Calculated mean nearest-neighbour distance and effective electron mass of crystals of 5 elements

Each of the 11 crystals of 5 elements below appears with its mean nearest-neighbour distance and effective electron mass, computed with HSE06 in the unnamed code. Calculations of this kind do not show whether all of these crystals can be made. Some of them exist only on paper.

```
crystal               mean nearest-neighbour distance (Å)  electron mass (mₑ)
Cu4SeC4S3N4 (R3m)                                    1.49                0.50
Rb2KTa2NbO9 (P3m1)                                   2.08                0.68
Ba2SrCaNb2O9 (P-3m1)                                 2.14                0.87
Cu2HgSiSe3S (Cm)                                     2.30                0.14
TiZnCu2Se2S2 (Fmm2)                                  2.33                1.13
AlTlCu2SeS3 (P1)                                     2.34                0.17
CdCu2SnSeS3 (Cm)                                     2.39                0.14
CaMgGaAgSe4 (I-4)                                    2.53                0.20
Al6Ag2As3PTe4 (Fmm2)                                 2.53                0.38
Al4In2Sb4AsP (Cm)                                    2.61                0.13
AlGaCuAgTe4 (I-4)                                    2.63                0.12
```

Where the effective electron mass is larger, the mean nearest-neighbour distance is in most cases smaller. For Al6Ag2As3PTe4 and Cu2HgSiSe3S, the tendency is reversed. Although Al6Ag2As3PTe4 has the larger effective electron mass (0.38 mₑ against 0.14 mₑ), its mean nearest-neighbour distance of 2.53 Å is larger than that of Cu2HgSiSe3S, 2.30 Å. Of all entries, AlGaCuAgTe4 has the largest mean nearest-neighbour distance (2.63 Å) and Cu4SeC4S3N4 the smallest (1.49 Å).